Calculated formation energy, density and mean nearest-neighbour distance are given for 9 crystals that contain titanium, using PBEsol as implemented in VASP 6.6.1. Unlike the other columns, the mean atomic mass comes from the formula alone. No conclusion on whether these crystals can be made follows from the calculations, and some have never been made.

```
crystal        structure  mean atomic mass (u)  formation energy (eV/atom)  density (g/cm³)  mean nearest-neighbour distance (Å)
TiTaAl2             Amm2                  70.7                     -0.3213              7.3                                2.796
TiNb3Al2Ru6        P-3m1                  82.2                     -0.5889              9.4                                2.647
ZrHfTi2Si6Ge2         C2                  56.6                     -0.5898              6.1                                2.600
BaTi2Sb2S         P4/mmm                  84.8                     -0.9897              5.9                                2.677
Ti3MoN2               Pc                  44.6                     -1.2375              6.1                                2.038
TiCrN2              P3m1                  32.0                     -1.2467              6.0                                2.052
TiSiN2O               Cm                  24.0                     -1.8125              3.1                                1.722
MgTiPtO4            Imma                  47.3                     -2.0638              6.6                                1.991
SrHfTiPbO6           I-4                  61.7                     -2.9571              8.1                                2.104
```

Crystals with a larger mean nearest-neighbour distance tend to have a higher mean atomic mass as well. Compared with MgTiPtO4, TiCrN2 has a larger mean nearest-neighbour distance (2.052 Å versus 1.991 Å) and yet a lower mean atomic mass (32.0 u versus 47.3 u). Mean nearest-neighbour distances range from 1.722 Å for TiSiN2O to 2.796 Å for TiTaAl2.